This entry collects maximum instantaneous d-shell moment, quasiparticle mass enhancement and Sommerfeld coefficient of 11 crystals that contain vanadium. We calculated everything with PBEsol+DMFT, using w2dynamics 1.1.5 on the bands of Quantum ESPRESSO 7.5. Before these calculations, all structures had been relaxed with r2SCAN. DMFT describes the paramagnet at 600 K.

<table>
<tr><th>crystal</th><th>structure</th><th>max. instantaneous moment of a d shell (μB)</th><th>mass enhancement</th><th>Sommerfeld coefficient γ (mJ/(K²·mol of atoms))</th></tr>
<tr><td>VS</td><td>I4_1md</td><td>1.91</td><td>1.4</td><td>3.0</td></tr>
<tr><td>V3Mo2</td><td>R-3m</td><td>1.86</td><td>1.2</td><td>2.3</td></tr>
<tr><td>TiVN</td><td>P4/nmm</td><td>1.85</td><td>1.3</td><td>1.5</td></tr>
<tr><td>VGa</td><td>P4/mmm</td><td>1.85</td><td>1.4</td><td>2.3</td></tr>
<tr><td>VGeS4</td><td>I4_1md</td><td>1.84</td><td>1.8</td><td>1.9</td></tr>
<tr><td>V2AlN</td><td>P6_3/mmc</td><td>1.84</td><td>1.3</td><td>1.8</td></tr>
<tr><td>HfTaV2Ge2</td><td>P4mm</td><td>1.82</td><td>1.1</td><td>1.1</td></tr>
<tr><td>VMoN</td><td>Imma</td><td>1.80</td><td>1.3</td><td>1.5</td></tr>
<tr><td>TaVSi2AsP</td><td>P4mm</td><td>1.79</td><td>1.1</td><td>0.8</td></tr>
<tr><td>V3CN2</td><td>Amm2</td><td>1.69</td><td>1.2</td><td>0.8</td></tr>
<tr><td>Ti2VSiC4</td><td>P3m1</td><td>1.69</td><td>1.2</td><td>1.5</td></tr>
</table>

There is a general tendency for a larger Sommerfeld coefficient to come with a larger maximum instantaneous d-shell moment. Compare VGeS4 with TiVN: Sommerfeld coefficient is 1.9 mJ/(K²·mol of atoms) and 1.5 mJ/(K²·mol of atoms), maximum instantaneous d-shell moment is 1.84 μB and 1.85 μB. So VGeS4 has the larger Sommerfeld coefficient but the smaller maximum instantaneous d-shell moment. Ti2VSiC4 and HfTaV2Ge2 are another exception: Ti2VSiC4 has the larger Sommerfeld coefficient (1.5 mJ/(K²·mol of atoms) against 1.1 mJ/(K²·mol of atoms)), yet its maximum instantaneous d-shell moment is smaller than that of HfTaV2Ge2 (1.69 μB against 1.82 μB).